Calculated minimum direct gap and mean nearest-neighbour distance for crystals of space group R3m that contain oxygen

Calculations with LAK in VASP give the minimum direct gap and mean nearest-neighbour distance shown here. The set holds 13 crystals of space group R3m that contain oxygen. The formula fixes the mean atomic mass. It is not an output of the calculations.

```
crystal    mean atomic mass (u)  minimum direct gap (eV)  mean nearest-neighbour distance (Å)
HfPbO3                    86.74                     3.68                                2.116
In2O3                     55.53                     1.56                                2.147
CsBrO3                    52.16                     4.50                                1.978
AlInCdO4                  45.46                     1.74                                2.009
ZrGe2SnO6                 45.12                     3.05                                2.007
RbBrO3                    42.67                     4.33                                1.947
Zn3AlInO6                 39.45                     1.97                                1.971
KBrO3                     33.40                     4.13                                1.910
NaGeNO                    31.41                     0.89                                1.876
Al2O3                     20.39                     5.34                                1.871
MgAl2O4                   20.32                     5.70                                1.867
NaSiNO                    20.27                     0.47                                1.769
NaCNO                     16.25                     4.95                                1.499
```

In2O3 has the largest mean nearest-neighbour distance in the table, at 2.147 Å. NaCNO has the smallest mean nearest-neighbour distance, at 1.499 Å. Mean nearest-neighbour distance and mean atomic mass tend to move together. Where the mean nearest-neighbour distance is larger, the mean atomic mass is mostly higher. In2O3 goes against this. Its mean nearest-neighbour distance is larger than that of HfPbO3, 2.147 Å against 2.116 Å. Yet its mean atomic mass is lower: 55.53 u against 86.74 u.